Films that contain gallium compared by band gap and electron affinity

The table below lists the band gap and electron affinity of 6 films that contain gallium, all calculated with LDA in GPAW with local orbitals. The atomic positions and cells were relaxed with PBEsol first, and the calculations here were run on those structures.

```
crystal,film,band gap (eV),electron affinity (eV)
GaAs(110),"8 Å, As at the surface",1.018,4.103
Ga2SbAs(110),"8 Å, Sb at the surface",0.503,3.967
Ga5Sb3AsP(100),"8 Å, P at the surface",0.813,4.043
Ga5Sb3AsN(100),"8 Å, N at the surface",0.773,4.064
Ga5Sb3As2(100),"8 Å, As at the surface",0.756,4.015
Ga2AsP(110),"8 Å, P at the surface",1.101,4.270
```

Of all the crystals listed, Ga2AsP(110) has the largest band gap and Ga2SbAs(110) the smallest band gap: 1.101 eV and 0.503 eV, respectively. There is a general tendency for the band gap to be larger where the electron affinity is larger, with some exceptions. Ga5Sb3AsN(100) doesn't fit that tendency. Its electron affinity is larger than that of Ga5Sb3AsP(100) (4.064 eV against 4.043 eV), yet its band gap is smaller (0.773 eV against 0.813 eV).